Using GPAW 26.7.0 at the LDA level, the densities of states near the Fermi level were computed for 16 crystals that contain phosphorus, and the table below reports them. These calculations start from structures relaxed in a preceding step with r2SCAN+rVV10. No calculation is needed for the mean atomic mass, since it follows from the formula alone.

| crystal | DOS within 0.2 eV of the Fermi level (states/eV per atom) | mean atomic mass (u) |
|---|---|---|
| NbIn3P2Cl2 (Fmm2) | 0.12 | 71.3 |
| AlP2N3 (Fmm2) | 0.15 | 21.8 |
| GaBPN (P3m1) | 0.17 | 31.4 |
| InBPN (P3m1) | 0.21 | 42.7 |
| LaPbPI2 (P-6m2) | 0.26 | 126.2 |
| ScBP2 (P-3m1) | 0.27 | 29.4 |
| AlBP2 (P-3m1) | 0.30 | 24.9 |
| GaBP2 (P-3m1) | 0.30 | 35.6 |
| InBPN (Pmm2) | 0.31 | 42.7 |
| MoPI (P6_3mc) | 0.31 | 84.6 |
| InBP2 (P-3m1) | 0.35 | 46.9 |
| CoPSe3 (R-3) | 0.36 | 65.4 |
| FePSe3 (R-3) | 0.53 | 64.7 |
| CoPS3 (C2/m) | 0.54 | 37.2 |
| FeCoPCl (Pmm2) | 0.64 | 45.3 |
| FeCoPBr (Pmm2) | 0.68 | 56.4 |

Sorting the table by density of states near the Fermi level does not bring the mean atomic mass into any recognisable order. Averaged over the 3 crystals that contain iron, the density of states near the Fermi level is 0.62 states/eV per atom. For the rest of the table the mean is 0.28 states/eV per atom. The highest density of states near the Fermi level in this set belongs to FeCoPBr (0.68 states/eV per atom), and the lowest density of states near the Fermi level belongs to NbIn3P2Cl2 (0.12 states/eV per atom).